Crystals that contain hafnium, calculated minimum direct gaps

For 6 crystals that contain hafnium, minimum direct gaps were calculated with MS2 using GPAW 26.7.0. The results are tabulated below. The underlying structures come from a prior relaxation with PBE+D3(BJ). The mean atomic mass column follows directly from each formula and was not calculated.

```
crystal,minimum direct gap (eV),mean atomic mass (u)
ZrHfSe2S2 (P-3m1),1.1,82
ZrHfTiS6 (R3),1.2,57
HfS2 (CdI2 type),2.0,81
HfSeS (P3m1),1.8,97
HfSeS (P2/m),0.8,97
HfSe2 (CdI2 type),1.5,112
```

The largest minimum direct gap is found for HfS2 and the smallest minimum direct gap for HfSeS (P2/m), at 2.0 eV and 0.8 eV. No clear link between the mean atomic mass and the minimum direct gap appears here. ZrHfSe2S2 and HfS2 have nearly the same mean atomic mass (82 u and 81 u) but clearly different minimum direct gap (1.1 eV and 2.0 eV).